Minimum direct gap and effective electron mass across crystals that contain zirconium

For each of 10 crystals that contain zirconium, we calculated the minimum direct gap and effective electron mass with LDA, using VASP. Before these calculations, all structures were relaxed with a different method, PBEsol.

| crystal | minimum direct gap (eV) | electron mass (mₑ) |
|---|---|---|
| Ba3Zr2HfO9 (Cmmm) | 3.388 | 0.47 |
| ZrGeO4 (P4/nbm) | 3.589 | 0.99 |
| Sr3Zr2HfO9 (Cmmm) | 3.623 | 0.48 |
| ZrSi2Ge3N8 (Pm) | 2.333 | 0.39 |
| BaSrZr2O6 (Amm2) | 3.441 | 0.51 |
| Zr2HfSiO8 (Amm2) | 3.488 | 0.80 |
| ZrHfGe2O8 (Amm2) | 1.056 | 0.26 |
| Ca3Zr2HfO9 (Cmmm) | 3.637 | 0.52 |
| ZrHfO4 (P2_1/m) | 4.425 | 1.38 |
| CaZrAl2O6 (R32) | 3.723 | 1.66 |

The largest effective electron mass in the table, 1.66 mₑ, is found for CaZrAl2O6. At the other end, ZrHfGe2O8 has the smallest effective electron mass, 0.26 mₑ. Where the minimum direct gap is larger, the effective electron mass is usually larger too. Sr3Zr2HfO9 goes against the trend when set beside Zr2HfSiO8. Its minimum direct gap is larger, 3.623 eV against 3.488 eV, while its effective electron mass is smaller, 0.48 mₑ against 0.80 mₑ. Likewise, Ca3Zr2HfO9 has a larger minimum direct gap than ZrGeO4 (3.637 eV and 3.589 eV), and yet the effective electron mass is smaller for Ca3Zr2HfO9, with 0.52 mₑ as opposed to 0.99 mₑ for ZrGeO4. The effective electron mass drops steadily as we move down the group in Ca3Zr2HfO9 0.52 mₑ, Sr3Zr2HfO9 0.48 mₑ, Ba3Zr2HfO9 0.47 mₑ.